# Crystals of space group Cmcm that contain carbon compared by formation energy, Young's modulus, lattice parameter a and bulk modulus

For 6 crystals of space group Cmcm that contain carbon we have calculated the formation energy, Young's modulus, lattice parameter a and bulk modulus with PBEsol, using the unnamed code, and the results are collected in the following table.

```
crystal,formation energy (eV/atom),Young's modulus (GPa),a (Å),bulk modulus (GPa)
ZrV2C,-0.368,288.9,3.140,206.6
Ta2WC3,-0.392,574.9,4.401,359.6
NbV2C,-0.418,384.4,3.065,261.7
TiV2C,-0.441,314.1,3.045,230.2
YMn2GeC,-0.476,207.8,3.705,157.0
Hf3AlC,-0.632,252.7,3.326,149.2
```

The table suggests that the formation energy generally follows the bulk modulus: crystals whose bulk modulus is higher mostly have a formation energy that is higher too. NbV2C is one case that doesn't fit. Its bulk modulus of 261.7 GPa is higher than the 206.6 GPa of ZrV2C. Its formation energy of -0.418 eV/atom is lower than the -0.368 eV/atom of ZrV2C.